Results for point defects in crystals that contain germanium: outward shift of the neighbours and maximum shift of a host atom

For 8 point defects in crystals that contain germanium, the outward shift of the neighbours and maximum shift of a host atom were calculated with MACE-MPA-0 using MACE, and the table gives the results.

```json
[
  {"crystal": "Ba4Mg2In2Si3Ge", "crystal structure": "Fmm2", "defect": "Ge-on-Mg antisite (next to 1 Ge and 2 Si), cell of 24 atoms", "mean outward shift of neighbours (Å)": -0.07, "max. shift of a host atom (Å)": 0.2},
  {"crystal": "Si14GeSn", "crystal structure": "P-4m2", "defect": "Si-on-Sn antisite, cell of 64 atoms", "mean outward shift of neighbours (Å)": -0.17, "max. shift of a host atom (Å)": 0.2},
  {"crystal": "WSiGe", "crystal structure": "I4mm", "defect": "Si vacancy, cell of 26 atoms", "mean outward shift of neighbours (Å)": -0.03, "max. shift of a host atom (Å)": 0.2},
  {"crystal": "GeTe", "crystal structure": "R3m", "defect": "Ge-on-Te antisite, cell of 32 atoms", "mean outward shift of neighbours (Å)": -0.29, "max. shift of a host atom (Å)": 0.3},
  {"crystal": "SiGe", "crystal structure": "Cm", "defect": "Ge vacancy (site 2 of 3), cell of 31 atoms", "mean outward shift of neighbours (Å)": -0.29, "max. shift of a host atom (Å)": 0.3},
  {"crystal": "SiGe2", "crystal structure": "C2/m", "defect": "Si vacancy, +0.5% biaxial strain in the (001) plane, cell of 35 atoms", "mean outward shift of neighbours (Å)": -0.29, "max. shift of a host atom (Å)": 0.4},
  {"crystal": "Si3Ge2C", "crystal structure": "P3m1", "defect": "Ge vacancy (site 1 of 2), cell of 23 atoms", "mean outward shift of neighbours (Å)": -0.43, "max. shift of a host atom (Å)": 0.5},
  {"crystal": "Si2Ge3Sn", "crystal structure": "P3m1", "defect": "Sn vacancy, cell of 23 atoms", "mean outward shift of neighbours (Å)": -0.46, "max. shift of a host atom (Å)": 0.6}
]
```

As the outward shift of the neighbours increases, the maximum shift of a host atom mostly decreases.